**Calculated band gap and ionisation energy for films that contain selenium**

The data cover 15 films that contain selenium. For each one the table gives the band gap and ionisation energy. We calculated them with HSE03, using VASP. Before these calculations, all structures had been relaxed with PBEsol.

```
crystal            crystal structure                    film  band gap (eV)  ionisation energy (eV)
Be3CdSeS3(11-20)                 R3m                   7.2 Å            3.1                    6.11
Cd2SeS(11-20)                      –  8 Å, Se at the surface            2.6                    6.45
Zn3CdHgSe5(100)                 Imm2                   8.2 Å            1.9                    5.86
Pb5TeSe2S2(11-20)               R-3m                   4.3 Å            1.9                    5.00
CdHgSeS(11-20)                   R3m                   8.5 Å            1.7                    6.05
SnSe(110)                          –  8 Å, Se at the surface            1.0                    4.72
Te2Se(100)                        C2                  14.4 Å            0.8                    4.92
GeSnTeSe(11-20)                  R3m                   4.2 Å            1.1                    4.88
Zn3BeSeS3(11-20)                P3m1                   3.7 Å            4.3                    6.92
Sn2SeS(110)                        –   8 Å, S at the surface            1.0                    4.70
AlCuSe2(110)                   I-42d                   5.9 Å            1.3                    6.09
PbSe(001)                  rock salt                   9.2 Å            1.1                    4.62
Hg3Te2Se(100)                  I-4m2                   4.5 Å            1.6                    5.36
Ge2SnSe2S(11-20)                P3m1                   7.9 Å            1.1                    4.97
ZnHgSe2(11-20)                  P3m1                   8.3 Å            1.9                    6.07
```

In most cases, the ionisation energy is higher where the band gap is larger. This is a tendency, not a rule. Pb5TeSe2S2(11-20) is an exception. Its band gap is larger than that of AlCuSe2(110) (1.9 eV against 1.3 eV). Yet its ionisation energy is lower: 5.00 eV against 6.09 eV.